We have now completed PBE calculations in GPAW for 19 films with (11-20) faces, and the table below gives the resulting surface energy, ionisation energy and minimum direct gap for each of them.

```
crystal,crystal structure,film,surface energy (J/m²),ionisation energy (eV),minimum direct gap (eV)
Cs2GaAgCl6(11-20),P-3m1,11.1 Å,0.1,5.586,2.2
AgInTe2(11-20),R3m,4.7 Å,0.1,5.390,1.5
SnPb2SeS2(11-20),P3m1,8.5 Å,0.2,4.430,1.3
K2BrCl(11-20),R-3m,4.6 Å,0.2,5.864,4.2
YAgF4(11-20),R-3m,4.0 Å,0.2,6.685,2.9
PbClF(11-20),P6_3/mmc,6.4 Å,0.3,6.215,3.4
K2Pb2SbP(11-20),P3m1,6.7 Å,0.3,3.457,0.6
In3SbP2(11-20),P3m1,4.4 Å,0.3,5.190,1.7
Al2PN(11-20),P3m1,3.5 Å,0.4,5.696,2.7
ScAgS2(11-20),R3m,7.5 Å,0.4,5.789,1.8
InCuO2(11-20),P3m1,3.5 Å,0.4,5.044,1.0
Li4CdP2(11-20),R-3m,10.9 Å,0.5,4.241,1.0
Al3InP4(11-20),P3m1,5.9 Å,0.7,5.676,1.3
Al3As2P(11-20),P3m1,9.9 Å,0.8,5.428,1.1
ZnO(11-20),wurtzite,4.9 Å,0.9,6.038,1.6
Na2TaNbO6(11-20),R-3,8.3 Å,1.0,6.406,2.5
MgZnO2(11-20),P3m1,9.9 Å,1.1,5.777,2.1
MgGeN2(11-20),P3m1,4.9 Å,1.2,5.230,0.8
Al2CS(11-20),R-3m,6.4 Å,1.4,4.688,0.6
```

Looking across the table, the ionisation energy and the minimum direct gap mostly move together, so that a higher ionisation energy usually comes with a larger minimum direct gap. The comparison between ZnO(11-20) and Cs2GaAgCl6(11-20) runs the other way. Although the ionisation energy of ZnO(11-20) is higher, at 6.038 eV against 5.586 eV, its minimum direct gap is smaller, at 1.6 eV against 2.2 eV.

MgGeN2(11-20) and SnPb2SeS2(11-20) form a further exception: MgGeN2(11-20) has the higher ionisation energy of the two (5.230 eV against 4.430 eV), yet its minimum direct gap of 0.8 eV is smaller than the 1.3 eV of SnPb2SeS2(11-20). For the rest of the table the mean minimum direct gap is 1.5 eV, whereas for the 3 crystals that contain chlorine it is 3.3 eV. Although the ionisation energy of K2BrCl(11-20) (5.864 eV) is very close to that of MgZnO2(11-20) (5.777 eV), the two differ clearly in minimum direct gap, with 4.2 eV against 2.1 eV.